The table lists distance to the site's neighbours, change in volume per atom and maximum gap near the Fermi level for 11 iridium-doped crystals, calculated with r2SCAN+rVV10 in the unnamed code.

| crystal | crystal structure | defect | mean distance to neighbours (Å) | change in volume (%) | max. gap near the Fermi level (eV) |
|---|---|---|---|---|---|
| WSe2 | P6_3/mmc | Ir-doped, cell of 24 atoms | 2.567 | 0.512 | 0.21 |
| InP | wurtzite | Ir-doped, cell of 36 atoms | 2.282 | -1.675 | 0.36 |
| LiLa2FeO6 | R-3 | Ir-doped, cell of 40 atoms | 1.942 | 2.092 | 0.36 |
| SnS | Pnma | Ir-doped, cell of 32 atoms | 2.390 | -2.113 | 0.43 |
| Hf3N4 | I-43d | Ir-doped, cell of 28 atoms | 2.307 | 0.864 | 0.46 |
| Zr3Ni3Sb4 | I-43d | Ir-doped, cell of 40 atoms | 2.712 | 1.160 | 0.49 |
| InSe | R3m | Ir-doped, cell of 28 atoms | 2.466 | -1.133 | 0.59 |
| CdS | zinc blende | Ir-doped, cell of 32 atoms | 2.365 | -1.347 | 0.61 |
| SrTiO3 | cubic perovskite | Ir-doped, cell of 40 atoms | 1.971 | 0.273 | 1.19 |
| La2MgCoO6 | R-3 | Ir-doped, cell of 40 atoms | 1.936 | 1.859 | 1.20 |
| HfS2 | CdI2 type | Ir-doped, cell of 27 atoms | 2.433 | -2.374 | 1.32 |

There is no evident relation between the maximum gap near the Fermi level and the change in volume per atom among the crystals listed. Averaged over the 3 crystals that contain oxygen, the maximum gap near the Fermi level is 0.92 eV. For the rest it is 0.56 eV. The maximum gap near the Fermi level ranges from 0.21 eV for Ir-doped WSe2 to 1.32 eV for Ir-doped HfS2.